### Shear modulus, formation energy and bulk modulus of crystals that contain boron

The following table gives the shear modulus, formation energy and bulk modulus of 7 crystals that contain boron. The values are results of PET-OMat-S calculations carried out in UPET.

| crystal | shear modulus (GPa) | formation energy (eV/atom) | bulk modulus (GPa) |
|---|---|---|---|
| Zr6SiSnB (P-6) | 57.60 | −0.538 | 116.69 |
| TaMnB4 (Pmmm) | 148.60 | −0.440 | 262.05 |
| FeCoB2 (Imma) | 140.69 | −0.357 | 271.54 |
| Sc3B5AsP7 (Pm) | 40.48 | −0.351 | 57.37 |
| Fe2CoNiB4 (Pmc2_1) | 144.08 | −0.338 | 269.58 |
| BPC2 (P222_1) | 247.26 | 0.187 | 243.77 |
| AlB6Sb7 (Cm) | 63.42 | 0.383 | 85.38 |

Between formation energy and shear modulus the table reveals no consistent trend. No crystal in the table exceeds AlB6Sb7 in formation energy (0.383 eV/atom), and none falls below Zr6SiSnB (−0.538 eV/atom). The calculations cannot tell whether each of these crystals can be made, and a number of them are purely hypothetical.